The table below lists the density of states near the Fermi level and work function of 10 films with (110) faces, calculated with LDA in VASP.

| crystal | crystal structure | film | DOS within 0.2 eV of the Fermi level (states/eV per atom) | work function (eV) |
|---|---|---|---|---|
| Ni3Sn2Sb2(110) | C2/m | 11.3 Å | 0.4 | 4.602 |
| InIrBi(110) | half-Heusler | 11.4 Å | 0.5 | 4.620 |
| HgPd(110) | P4/mmm | 10.6 Å | 0.3 | 4.839 |
| Au(110) | fcc | 22.9 Å | 0.3 | 5.372 |
| Mg3Cu2O5(110) | – | 8 Å, Cu at the surface | 0.5 | 5.896 |
| MnFe2Si(110) | Heusler | 7.7 Å | 1.0 | 5.123 |
| Nb(110) | bcc | 9.2 Å | 1.2 | 4.764 |
| Li(110) | fcc | 7.6 Å | 0.5 | 3.093 |
| CoNiSiGe(110) | P4mm | 8.9 Å | 0.6 | 5.054 |
| Si2Sn(110) | I4_1/amd | 3.5 Å | 0.5 | 4.627 |

Between density of states near the Fermi level and work function, the table shows no evident trend.